# Density, elastic constant C13, bulk modulus and elastic constant C11 of crystals that contain palladium: Calculated Values

Calculated with PBEsol in the unnamed plane-wave code, the density, elastic constant C13, bulk modulus and elastic constant C11 of 9 crystals that contain palladium are collected in the table below.

```
crystal            density (g/cm³)  C13 (GPa)  bulk modulus (GPa)  C11 (GPa)
PdMoSi2 (P4/mmm)               7.8        138                 199      260.9
InAuPd2 (P4/mmm)              13.4        144                 167      226.5
AgPdSn (I4/mmm)               10.1         99                 120      148.3
CaPd5Se (P4/mmm)               9.3         98                 130      177.8
TaPd8 (I4/mmm)                13.0        185                 216      343.9
Rb2PdC2 (P-3m1)                3.9         10                  35       36.0
MgPd2Pt5 (I4/mmm)             17.0        182                 229      310.1
Ti2PdSi2 (P4/mbm)              5.9        118                 170      305.9
PdTe2 (CdI2 type)              8.4         49                  69      125.5
```

MgPd2Pt5 has the highest density, 17.0 g/cm³, while Rb2PdC2 has the lowest, 3.9 g/cm³. Where the elastic constant C13 is higher, the density is usually higher too. PdMoSi2 and AgPdSn run against this tendency: PdMoSi2 has the higher elastic constant C13 (138 GPa against 99 GPa), yet its density is lower, 7.8 g/cm³ against 10.1 g/cm³.